Table of distance to the site's neighbours, change in volume per atom, maximum atomic spin moment and gap between filled and empty levels for point defects in crystals that contain oxygen

Calculations with r2SCAN+D3(BJ) in the unnamed code gave the distance to the site's neighbours, change in volume per atom, maximum atomic spin moment and gap between filled and empty levels of the 11 point defects in crystals that contain oxygen listed here.

| crystal | crystal structure | defect | mean distance to neighbours (Å) | change in volume (%) | max. spin moment of an atom (μB) | gap between filled and empty levels (eV) |
|---|---|---|---|---|---|---|
| Te6Br2O11 | Cmcm | Al-doped, cell of 38 atoms | 1.777 | -0.76 | 0.11 | 0.1 |
| BaTiO3 | Amm2 | Mo-doped, cell of 40 atoms | 2.018 | -0.26 | 1.00 | 0.0 |
| ZrO2 | P2_1/c | Au-doped, cell of 24 atoms | 2.218 | 0.31 | 0.36 | 0.8 |
| SrTiO3 | I4/mcm | N-doped, cell of 40 atoms | 1.954 | 0.57 | 0.56 | 0.0 |
| Ga2O3 | C2/m | N-doped, cell of 30 atoms | 1.933 | 0.82 | 0.64 | 2.1 |
| GaInO3 | R3c | 25% Zn | 2.078 | 1.33 | 0.16 | 0.0 |
| AsPO4 | Pnma | Ge-doped, cell of 48 atoms | 1.746 | 1.99 | 0.67 | 0.9 |
| GaAgO2 | Pna2_1 | P-doped, cell of 32 atoms | 2.289 | 2.03 | 0.23 | 0.3 |
| MgGeO3 | R-3 | P-doped, cell of 40 atoms | 2.285 | 4.59 | 0.42 | 1.5 |
| HfO2 | Pca2_1 | 25% Y | 2.291 | 5.34 | 0.27 | 0.0 |
| SnO2 | rutile | 25% Na | 2.257 | 6.79 | 0.78 | 0.0 |

Between the gap between filled and empty levels and the distance to the site's neighbours, the table revealed no consistent tendency.